## Calculated densities for crystals that contain oxygen

This table lists the densities of 8 crystals that contain oxygen, calculated with PBEsol+rVV10 in VASP. Unlike the other columns, the mean atomic mass is obtained from the formula alone.

| crystal | density (g/cm³) | mean atomic mass (u) |
|---|---|---|
| BPO4 (I-4) | 2.78 | 17.63 |
| CaO (I4_1md) | 3.46 | 28.04 |
| NiO (rock salt) | 7.15 | 37.35 |
| BaTiO3 (P4mm) | 6.08 | 46.64 |
| Cu2O (Pn-3m) | 6.31 | 47.70 |
| SnO2 (rutile) | 6.86 | 50.24 |
| WO3 (P4/nmm) | 6.93 | 57.96 |
| Eu2O3 (P-3m1) | 8.39 | 70.38 |

The density ranges from 2.78 g/cm³ for BPO4 to 8.39 g/cm³ for Eu2O3. Across the table, the mean atomic mass mostly rises with the density, though not in every case. One case that departs from this is NiO, whose density of 7.15 g/cm³ exceeds the 6.31 g/cm³ of Cu2O, while its mean atomic mass of 37.35 u is lower than the 47.70 u of Cu2O. The volume per atom of Cu2O is 12.6 Å³, compared with 8.7 Å³ for NiO. This difference outweighs the heavier atoms of Cu2O, which is why Cu2O is the less dense crystal.